SIESTA 5.4.2 calculations with RPBE give the band gap and effective electron mass of the 18 crystals of three elements listed here. All crystal structures had been relaxed with PBEsol prior to these calculations. Unlike the other columns, the mean atomic mass is fixed by the formula alone.

| crystal | band gap (eV) | mean atomic mass (u) | electron mass (mₑ) |
|---|---|---|---|
| In2AsP (Pm) | 0.37 | 83.9 | 0.03 |
| CdSnO3 (R32) | 0.58 | 55.8 | 0.16 |
| CrAuO2 (C2/m) | 0.79 | 70.2 | 0.79 |
| Sn3CO8 (C2) | 1.09 | 41.3 | 0.34 |
| Al5In2As7 (I-4m2) | 1.39 | 63.5 | 0.13 |
| GaIn3O6 (R3) | 1.54 | 51.0 | 0.18 |
| ZnSnO3 (R-3) | 1.71 | 46.4 | 0.20 |
| SrTiO3 (Imma) | 1.97 | 36.7 | 0.59 |
| Ta2Zn2O7 (Fd-3m) | 2.11 | 55.0 | 0.32 |
| AlInO3 (Cc) | 2.43 | 38.0 | 0.39 |
| Li8Se3O (Pm-3m) | 2.54 | 25.7 | 0.44 |
| Li8SeO3 (Pm-3m) | 2.71 | 15.2 | 0.56 |
| AlBiO3 (R3c) | 2.91 | 56.8 | 0.41 |
| LuAlO3 (P-3m1) | 3.22 | 50.0 | 0.38 |
| SrZrO3 (P6_3/mmc) | 3.39 | 45.4 | 0.66 |
| Si3SnO8 (P3) | 3.61 | 27.6 | 1.05 |
| Si3GeO8 (Immm) | 3.80 | 23.7 | 0.46 |
| Si3GeO8 (P3) | 4.98 | 23.7 | 1.51 |

- Effective electron mass and band gap tend to increase together across the table.
- Counter to this, the band gap of CrAuO2 (0.79 eV) is smaller than that of LuAlO3 (3.22 eV), although CrAuO2 has the larger effective electron mass (0.79 mₑ against 0.38 mₑ).
- The effective electron mass ranges from 0.03 mₑ for In2AsP to 1.51 mₑ for Si3GeO8 (P3).